Electron affinity, ionisation energy and minimum direct gap of films that contain oxygen

This table lists the electron affinity, ionisation energy and minimum direct gap of 6 films that contain oxygen. We calculate all values with PBE+U in VASP. All structures use geometries that PBEsol relaxed beforehand.

```json
[
  {"crystal": "ZnSnO3(001)", "crystal structure": "C2/m", "film": "11.8 Å", "electron affinity (eV)": 6.0, "ionisation energy (eV)": 7.82, "minimum direct gap (eV)": 1.9},
  {"crystal": "TiO2(101)", "crystal structure": "P4_2/mnm", "film": "9.9 Å", "electron affinity (eV)": 4.0, "ionisation energy (eV)": 6.70, "minimum direct gap (eV)": 2.7},
  {"crystal": "V2O5(010)", "crystal structure": "Pmmn", "film": "11.6 Å", "electron affinity (eV)": 4.9, "ionisation energy (eV)": 6.58, "minimum direct gap (eV)": 2.0},
  {"crystal": "ZnO(10-10)", "crystal structure": "wurtzite", "film": "5.6 Å", "electron affinity (eV)": 4.4, "ionisation energy (eV)": 6.26, "minimum direct gap (eV)": 1.8},
  {"crystal": "ZnCdO2(100)", "crystal structure": "Pmn2_1", "film": "10.2 Å", "electron affinity (eV)": 5.0, "ionisation energy (eV)": 5.98, "minimum direct gap (eV)": 1.0},
  {"crystal": "Mg2ZnO3(11-20)", "crystal structure": "P-3m1", "film": "9.0 Å", "electron affinity (eV)": 3.2, "ionisation energy (eV)": 4.86, "minimum direct gap (eV)": 1.7}
]
```

As a rule, though not without exceptions, the ionisation energy is higher where the minimum direct gap is larger. The tendency does not hold for TiO2(101) and ZnSnO3(001). Although TiO2(101) has a larger minimum direct gap (2.7 eV, against 1.9 eV for ZnSnO3(001)), its ionisation energy of 6.70 eV is lower than the 7.82 eV of ZnSnO3(001). ZnSnO3(001) has the highest ionisation energy in the table, at 7.82 eV, and Mg2ZnO3(11-20) has the lowest, at 4.86 eV.